## Band gaps of crystals of 5 elements

The table below lists the band gaps of 11 crystals of 5 elements, calculated with HSE06 in VASP. The structures used here come from an earlier relaxation with PBEsol, a different method. The formula alone determines the mean atomic mass, so that column is not a result of the calculations.

```
crystal         structure  band gap (eV)  mean atomic mass (u)
Cd3Hg3Te3Se2S          Cm           0.16                 126.0
Rb2Hf2Au2PN3         Fmm2           1.19                  99.5
Al4Ga2Sb3AsP2          Pm           1.14                  62.5
Zn2Cd2Ge3SnO12         R3           3.45                  44.2
CuAg3Hg2Sn2Te8         C2           0.29                 127.9
Zn3Al3AsP2S3           Cm           2.83                  42.5
NaLiTaNbS6             R3           1.98                  49.6
Y3ScSi6N8O6            Cm           4.00                  28.7
Cs2SnPbBr5Cl         Amm2           1.35                 102.7
CdCuAgGeTe4            C2           0.57                 108.4
Li2HgSiTeSe3           Cm           1.83                  75.9
```

The band gap ranges from 0.16 eV for Cd3Hg3Te3Se2S up to 4.00 eV for Y3ScSi6N8O6. Where the mean atomic mass is higher, the band gap is usually smaller.

An exception is Cs2SnPbBr5Cl: its mean atomic mass is higher than that of Al4Ga2Sb3AsP2 (102.7 u against 62.5 u), yet its band gap is larger (1.35 eV against 1.14 eV). Take the 4 crystals that contain tellurium. Their mean band gap is 0.71 eV, against 2.28 eV for the others.